Here are 12 point defects in crystals that contain oxygen with their maximum atomic spin moment and maximum gap near the Fermi level, calculated with r2SCAN+rVV10 using the unnamed plane-wave code. Relaxation of the structures was done earlier, with PBEsol.

```
crystal    crystal structure                                      defect  max. spin moment of an atom (μB)  max. gap near the Fermi level (eV)
ScAl3O6                   R3                   N-doped, cell of 40 atoms                               0.6                                 3.4
SiO2                  P6_322                  Al-doped, cell of 36 atoms                               0.1                                 5.8
Sc2Si2O7                C2/m                Sc vacancy, cell of 32 atoms                               0.5                                 4.6
Li2CrO4                 Cmcm  Li vacancy (6-fold site), cell of 27 atoms                               0.2                                 2.6
KBe2BO3F2                R32                 F vacancy, cell of 35 atoms                               0.1                                 4.9
NiSb2O4             P4_2/mbc                Sb vacancy, cell of 27 atoms                               1.2                                 0.4
SrSc2ZrO6             Pmc2_1                Sc vacancy, cell of 39 atoms                               0.7                                 3.2
MnSeO4                  Cmcm                Mn vacancy, cell of 35 atoms                               4.0                                 0.9
Zn2PHO5                  P-1                  Cu-doped, cell of 36 atoms                               0.7                                 1.9
LuScSi2O7                 C2                  Cl-doped, cell of 33 atoms                               0.2                                 4.1
YNbGe2O8                 I-4  Ge vacancy (site 2 of 2), cell of 23 atoms                               0.7                                 1.9
ZrHfO4                P2_1/m                Hf vacancy, cell of 23 atoms                               0.7                                 3.0
```

Of all the crystals here, Al-doped SiO2 has the largest maximum gap near the Fermi level (5.8 eV) and the Sb vacancy in NiSb2O4 the smallest (0.4 eV). There is a tendency for a larger maximum atomic spin moment to come with a smaller maximum gap near the Fermi level. N-doped ScAl3O6 and the Li vacancy in Li2CrO4 go the other way. The maximum atomic spin moment is 0.6 μB for N-doped ScAl3O6 and 0.2 μB for the Li vacancy in Li2CrO4, so larger for N-doped ScAl3O6, but the maximum gap near the Fermi level of N-doped ScAl3O6 is larger, 3.4 eV against 2.6 eV.